## Results for point defects in crystals that contain indium: substitution energy and distance to the site's neighbours

The following table summarises substitution energy and distance to the site's neighbours for 7 point defects in crystals that contain indium. The values were computed in the unnamed code at the PBEsol level.

\begin{tabular}{lrrrr}
\hline
crystal & crystal structure & defect & substitution energy (eV) & mean distance to neighbours (Å) \\
\hline
ScInN2 & Pmn2\_1 & C-doped, cell of 32 atoms & 4.36 & 2.1857 \\
Sc3InO & Pm-3m & P-doped, cell of 35 atoms & 4.18 & 2.3919 \\
In4SbAs2P & P3m1 & Sn-doped, cell of 32 atoms & 0.93 & 2.7350 \\
Ga4In2Sb3P3 & Pmm2 & Sn-doped, cell of 24 atoms & 0.65 & 2.7448 \\
In4CuAg3Te8 & P-4 & Tl-doped, cell of 32 atoms & 0.63 & 2.8817 \\
In2BiSb & – & Sn-doped, sheet, cell of 24 atoms & 0.32 & 3.1301 \\
MgIn7 & Fm-3m & Cd-doped, cell of 32 atoms & 0.37 & 3.2838 \\
\hline
\end{tabular}

A larger distance to the site's neighbours mostly goes with a lower substitution energy. The tendency does not hold for Cd-doped MgIn7 compared with Sn-doped In2BiSb. With distance to the site's neighbours values of 3.2838 Å and 3.1301 Å, their substitution energies are 0.37 eV and 0.32 eV, so the substitution energy of Cd-doped MgIn7 is higher.